Here we look at 16 crystals of space group P6_3/mmc. Their formation energy and density were calculated with PET-MAD-S 1.6, using UPET, and are collected in the table.

```
crystal,formation energy (eV/atom),density (g/cm³)
Nb2CS,-0.989,6.8
TaSnS2,-0.974,7.2
Zr2SnC,-0.917,7.2
TiNb2AlC2,-0.796,6.0
CaLaSn,-0.701,5.4
NaAuSe,-0.649,7.2
NaAuS,-0.643,6.7
V4SiC3,-0.614,5.5
Mo2N,-0.418,9.6
K2HgAs,-0.370,4.7
Mg3Ir,-0.342,6.0
ZrSi,-0.280,4.0
LiBeSb,-0.264,3.9
InAu2,-0.085,14.8
ZrTi3,0.027,5.1
In3Cu,0.155,7.5
```

In this set, no crystal has a density above that of InAu2 (14.8 g/cm³), and none has one below that of LiBeSb (3.9 g/cm³). For this set, the density and the formation energy appear to be unrelated. If we separate the 3 crystals that contain gold from the rest, the mean density is 9.6 g/cm³ for the first group and 6.1 g/cm³ for the second.